## Crystals of space group Immm and their Drude plasma energy, product of resistivity and mean free path and mean nearest-neighbour distance

The table below lists the Drude plasma energy, product of resistivity and mean free path and mean nearest-neighbour distance of 10 crystals of space group Immm, as calculated with PBE in VASP 6.6.1.

| crystal | Drude plasma energy (eV) | resistivity × mean free path (×10⁻¹⁶ Ω m²) | mean nearest-neighbour distance (Å) |
|---|---|---|---|
| La3Se2S | 4.853 | 13.445 | 2.976 |
| TiAl2 | 4.919 | 8.924 | 2.781 |
| Al2Ni | 5.902 | 12.606 | 2.552 |
| Ti3Be | 2.644 | 14.933 | 2.535 |
| Zr2InN3 | 4.702 | 14.364 | 2.312 |
| Zr3CN2 | 6.678 | 9.562 | 2.307 |
| ZrNb2C3 | 5.953 | 9.869 | 2.258 |
| TiBe3 | 5.089 | 8.748 | 2.229 |
| Ta2VC3 | 5.972 | 8.153 | 2.176 |
| Ti3CN2 | 6.059 | 8.376 | 2.129 |

The extremes of the mean nearest-neighbour distance in this set are La3Se2S, at 2.976 Å, and Ti3CN2, at 2.129 Å, the former being the largest and the latter the smallest. As a rule, those crystals whose product of resistivity and mean free path is larger also have a mean nearest-neighbour distance that is larger. Not every crystal fits. Zr2InN3 has a larger product of resistivity and mean free path than TiAl2 (14.364 ×10⁻¹⁶ Ω m² against 8.924 ×10⁻¹⁶ Ω m²), but a smaller mean nearest-neighbour distance (2.312 Å against 2.781 Å). Similarly, whereas Ti3Be has a larger product of resistivity and mean free path than La3Se2S (14.933 ×10⁻¹⁶ Ω m² and 13.445 ×10⁻¹⁶ Ω m² respectively), the mean nearest-neighbour distance of Ti3Be is smaller than that of La3Se2S, with values of 2.535 Å and 2.976 Å.